# Computed Debye temperature and mean nearest-neighbour distance for crystals with the zinc-blende structure

For 13 crystals with the zinc-blende structure, we calculated the Debye temperature and mean nearest-neighbour distance. The calculations used PET-OMat-S+D3(BJ) and were carried out in UPET.

| crystal | elastic Debye temperature (K) | mean nearest-neighbour distance (Å) |
|---|---|---|
| BP | 1037 | 1.9494 |
| AlN | 942 | 1.8926 |
| GaN | 617 | 1.9556 |
| GaP | 426 | 2.3577 |
| AlAs | 382 | 2.4552 |
| InN | 377 | 2.1715 |
| MgS | 352 | 2.4357 |
| ZnS | 349 | 2.3295 |
| InP | 284 | 2.5513 |
| GaSb | 254 | 2.6543 |
| CdSe | 177 | 2.6515 |
| HgS | 170 | 2.5636 |
| HgTe | 146 | 2.8377 |

The mean nearest-neighbour distance is largest for HgTe (2.8377 Å) and smallest for AlN (1.8926 Å). As a rule, the Debye temperature is lower where the mean nearest-neighbour distance is larger. AlAs and ZnS break the pattern. The mean nearest-neighbour distance of AlAs, 2.4552 Å, is larger than the 2.3295 Å of ZnS. Even so, its Debye temperature is higher: 382 K against 349 K.